**On the elastic constant C12, shear modulus, formation energy and elastic constant C13 of crystals of three elements**

We calculated the elastic constant C12, shear modulus, formation energy and elastic constant C13 of 13 crystals of three elements with MACE-MPA-0, running MACE, and the values are set out in the table below.

```
crystal            C12 (GPa)  shear modulus (GPa)  formation energy (eV/atom)  C13 (GPa)
Mg4Te3Se (P-4m2)          22                13.44                     -0.9790      33.26
Cu3PTe4 (I-42m)           40                16.14                     -0.0364      39.95
EuGdO2 (R3m)              53                33.96                     -2.9355      49.28
LaInPt (P-62m)            52                34.38                     -1.0021      69.65
Al7As3P4 (R3m)            64                39.88                     -0.5613      53.89
Fe2CoNi (I-4m2)          186                40.63                      0.0163     136.90
Ti2Al5Ru (P4/mmm)        130                53.57                     -0.3760     100.62
Mn2FeNi (P4/mmm)          99                63.93                      0.0286     122.89
ZrGeO4 (R-3m)            162                71.23                     -2.3116     181.25
Ni6PtSn (P4/mmm)         147                83.61                     -0.1113     152.02
WSiC2 (R3m)               85                87.22                      0.1855     123.33
Ta3Nb3Si2 (R32)          147               111.80                     -0.3677     158.29
Hf5NbN6 (P-3m1)          191               123.81                     -1.6916     215.13
```

Where the elastic constant C13 was higher, the shear modulus was mostly higher too. An exception was found in Fe2CoNi and Mn2FeNi. Although the elastic constant C13 was higher for Fe2CoNi (136.90 GPa) than for Mn2FeNi (122.89 GPa), the shear modulus of Fe2CoNi was lower: 40.63 GPa against 63.93 GPa.